## On the product of resistivity and mean free path, Debye temperature and Young's modulus of crystals of space group P-3m1

The table lists product of resistivity and mean free path, Debye temperature and Young's modulus for 9 crystals of space group P-3m1, calculated with PBEsol in the unnamed code.

```
crystal,resistivity × mean free path (×10⁻¹⁶ Ω m²),elastic Debye temperature (K),Young's modulus (GPa)
TiTaN2,9.28,689.2,526
HfNb2C3,11.70,681.3,512
Ti3C2N,12.37,979.8,503
Zr3C2N,15.50,729.6,441
NbMo2,6.81,429.2,273
Hf2PC,13.99,363.9,212
Sc3Sb2S,23.49,351.3,116
Y3Sb2S,27.63,307.1,110
La3Sb2S,31.34,251.1,90
```

Values of product of resistivity and mean free path run from 6.81 ×10⁻¹⁶ Ω m² (NbMo2) up to 31.34 ×10⁻¹⁶ Ω m² (La3Sb2S). Where the Young's modulus is higher, the product of resistivity and mean free path is usually smaller. One case against the tendency is HfNb2C3 versus NbMo2: Young's modulus 512 GPa against 273 GPa, but product of resistivity and mean free path 11.70 ×10⁻¹⁶ Ω m² against 6.81 ×10⁻¹⁶ Ω m², so the product of resistivity and mean free path of HfNb2C3 is larger.